Table of crystals that contain antimony with effective hole mass and mean nearest-neighbour distance

The table lists effective hole mass and mean nearest-neighbour distance for 13 crystals that contain antimony. I calculated all values with r2SCAN in GPAW 26.7.0.

| crystal | structure | hole mass (mₑ) | mean nearest-neighbour distance (Å) |
|---|---|---|---|
| Cs3Sb | P6_3/mmc | 1.49 | 3.8980 |
| Cs2AgSbI6 | Fm-3m | 0.31 | 3.2547 |
| YNiSb | half-Heusler | 0.23 | 2.7392 |
| Al2GaInSb4 | Cm | 0.14 | 2.6774 |
| Al2Ga3InSb6 | P3m1 | 0.11 | 2.6749 |
| Al2GaSb3 | Imm2 | 0.16 | 2.6599 |
| GaAlSb2 | R3m | 0.12 | 2.6579 |
| AlIn2Sb2P | I-4m2 | 0.13 | 2.6336 |
| In3SbP2 | Imm2 | 0.09 | 2.5963 |
| AlInSbP | P-4m2 | 0.17 | 2.5477 |
| Al2GaSbAs2 | I-4m2 | 0.19 | 2.5091 |
| AlB2SbP2 | P3m1 | 0.28 | 2.1305 |
| PbSb2O6 | P-31m | 0.68 | 2.0538 |

The mean nearest-neighbour distance and the effective hole mass show no clear connection here.